Distance to the site's neighbours and change in volume per atom in point defects in crystals that contain gallium

With PET-OMAD-S in UPET, we calculate the distance to the site's neighbours and change in volume per atom of 12 point defects in crystals that contain gallium and list them below.

| crystal | crystal structure | defect | mean distance to neighbours (Å) | change in volume (%) |
|---|---|---|---|---|
| Ga3AlAs4 | P-43m | B-doped, cell of 32 atoms | 2.14 | -3.05 |
| AlGaInN3 | Cm | 8.33% S, +1.5% biaxial strain in the (11-20) plane | 2.39 | 2.71 |
| Ga3As2P | P6_3mc | Zn-doped, cell of 36 atoms | 2.41 | -0.13 |
| GaCuSn2O6 | R3 | Pb-doped, cell of 40 atoms | 2.41 | 3.78 |
| Ga2InSb3 | P3m1 | Si-doped, cell of 24 atoms | 2.61 | -2.11 |
| Al2Ga3SbAs4 | R3m | Pb-doped, cell of 30 atoms | 2.73 | 2.45 |
| GaInSe2 | P4/mmm | 25% Si | 2.74 | -0.14 |
| Ta4GaSe8 | F-43m | 6.25% Nb | 2.76 | 0.07 |
| Ti10Ga6C | P-31m | Zn-doped, cell of 51 atoms | 2.80 | -0.12 |
| Ga | Cmce | Sn-doped, cell of 32 atoms | 2.83 | 1.85 |
| Ta2Ga3 | P4/m | In-doped, cell of 30 atoms | 2.89 | 1.14 |
| AlGa5In2 | Fmmm | 5% Hg | 3.08 | 1.31 |

Knowing the distance to the site's neighbours of a crystal in this table tells us little about its change in volume per atom. We find the largest distance to the site's neighbours for AlGa5In2 with 5% Hg, at 3.08 Å, and the smallest distance to the site's neighbours for B-doped Ga3AlAs4, at 2.14 Å.